# Crystals that contain germanium: maximum zone-centre phonon frequency without LO shift and volume per atom

For each of 14 crystals that contain germanium, maximum zone-centre phonon frequency without LO shift and volume per atom are given. These were obtained with PET-OMAD-S, run in UPET.

```
crystal	structure	max. phonon at Γ, no LO shift (cm⁻¹)	volume per atom (Å³)
GeSn2Te2Se	P-3m1	150	27.6
Ge3SnSe4	Cm	182	23.1
SrAgGe3	I4mm	210	21.4
AlAgGe	half-Heusler	228	19.0
Ti2TaPd3Ge3	Amm2	267	15.3
Si5Ge6Pb	Pmm2	393	22.6
Si5Ge4Sn3	P3m1	438	24.2
Si7Ge5	P3m1	479	21.0
SiGe5P8	Pm	504	22.1
Si3GeSnC3	Cm	755	13.8
Ge2SnN4	Imma	770	11.0
GeSnO4	I-4m2	783	12.1
Hf5GeN8	F-43m	809	12.5
Si3GeSnC3	R3m	810	13.9
```

The volume per atom ranges from 11.0 Å³ for Ge2SnN4 to 27.6 Å³ for GeSn2Te2Se. A larger volume per atom mostly goes with a lower maximum zone-centre phonon frequency without LO shift here. Against this trend, the maximum zone-centre phonon frequency without LO shift of Si5Ge4Sn3 (438 cm⁻¹) is higher than that of SrAgGe3 (210 cm⁻¹), even though the volume per atom of Si5Ge4Sn3 (24.2 Å³) is larger than that of SrAgGe3 (21.4 Å³). The volume per atom of SrAgGe3 (21.4 Å³) is close to that of Si7Ge5 (21.0 Å³). Their maximum zone-centre phonon frequency without LO shift, however, is 210 cm⁻¹ and 479 cm⁻¹ respectively.